## Calculated distance to the site's neighbours, change in volume per atom and maximum gap near the Fermi level across point defects in crystals that contain oxygen

We run GPAW 26.7.0 with PBEsol on 6 point defects in crystals that contain oxygen and report their calculated distance to the site's neighbours, change in volume per atom and maximum gap near the Fermi level in the table.

| crystal | crystal structure | defect | mean distance to neighbours (Å) | change in volume (%) | max. gap near the Fermi level (eV) |
|---|---|---|---|---|---|
| Na3In2CoO6 | C2/m | 16.7% N | 1.83 | 1.392 | 0.3 |
| GeSnO4 | Cmmm | Si-doped, cell of 24 atoms | 1.84 | -1.926 | 1.2 |
| AlInO3 | Cm | 25% Sn | 2.05 | 0.638 | 1.5 |
| MgIn4CdO8 | F-43m | 12.5% H | 2.25 | 1.825 | 2.4 |
| SiGeO4 | Cmmm | B-doped, cell of 24 atoms | 1.97 | 1.496 | 2.8 |
| Ta2O5 | Pbam | Zr-doped, cell of 28 atoms | 2.02 | 5.600 | 3.0 |

At 3.0 eV, the maximum gap near the Fermi level of Zr-doped Ta2O5 exceeds that of every other crystal here, and at 0.3 eV, the maximum gap near the Fermi level of Na3In2CoO6 with 16.7% N falls below all the rest. A larger maximum gap near the Fermi level tends to go with a larger change in volume per atom in this set.

One exception involves Si-doped GeSnO4 and Na3In2CoO6 with 16.7% N. The maximum gap near the Fermi level of Si-doped GeSnO4 is larger (1.2 eV against 0.3 eV), but its change in volume per atom is smaller (-1.926 % against 1.392 %). The mean maximum gap near the Fermi level reaches 1.4 eV among the 3 crystals that contain indium and 2.3 eV among the rest.